Computed minimum direct gap and lattice parameter a of crystals of space group Pmm2 that contain arsenic

For 15 crystals of space group Pmm2 that contain arsenic, we calculated the minimum direct gap and lattice parameter a with r2SCAN, using VASP 6.6.1. The results are given below.

```
crystal	minimum direct gap (eV)	a (Å)
CaMgAsBr	1.73	4.58
CaMgAsI	1.78	4.51
Al3In3Sb5As	0.77	4.44
Al2In2Sb3As	0.73	4.41
CaMgAsCl	0.22	4.29
In4As3P	0.29	4.28
AlIn7As8	0.33	4.28
Al3Ga3Sb4As2	0.69	4.25
AlIn5As4P2	0.68	4.21
AlGa3Sb2As2	0.57	4.19
AlTlAsP	0.47	4.10
Al4SbAs3	1.20	4.10
Al5GaAs6	1.77	4.01
Al3InAsP3	1.87	3.98
AlGa3As3P	1.46	3.97
```

Of the crystals in the table, Al3InAsP3 has the largest minimum direct gap (1.87 eV) and CaMgAsCl the smallest minimum direct gap (0.22 eV). Across these crystals, the lattice parameter a does not follow the minimum direct gap in any clear way.